The table below gives the band gap, density and mean nearest-neighbour distance of 9 crystals that contain hydrogen. All values were calculated with r2SCAN+rVV10 in VASP.

| crystal | band gap (eV) | density (g/cm³) | mean nearest-neighbour distance (Å) |
|---|---|---|---|
| GeH4 (P2_12_12_1) | 6.3 | 2.1 | 1.523 |
| GaH2N (P3m1) | 3.9 | 3.5 | 1.295 |
| SiH (P-3m1) | 2.2 | 1.5 | 1.490 |
| YHSe (P-6m2) | 2.0 | 5.7 | 2.456 |
| CuH4C5SN3 (P2_1) | 1.5 | 2.2 | 1.230 |
| GeH (P-3m1) | 1.3 | 3.6 | 1.535 |
| BaAlSiH (P3m1) | 0.9 | 3.8 | 2.141 |
| CoH2O2 (P-3m1) | 0.0 | 4.1 | 1.192 |
| AlAuH4 (Cmmm) | 0.0 | 5.8 | 1.620 |

Crystals with a larger band gap mostly have a lower density. One exception is YHSe. Its band gap is larger than that of GeH (2.0 eV against 1.3 eV), and still its density, at 5.7 g/cm³, is higher than that of GeH, at 3.6 g/cm³.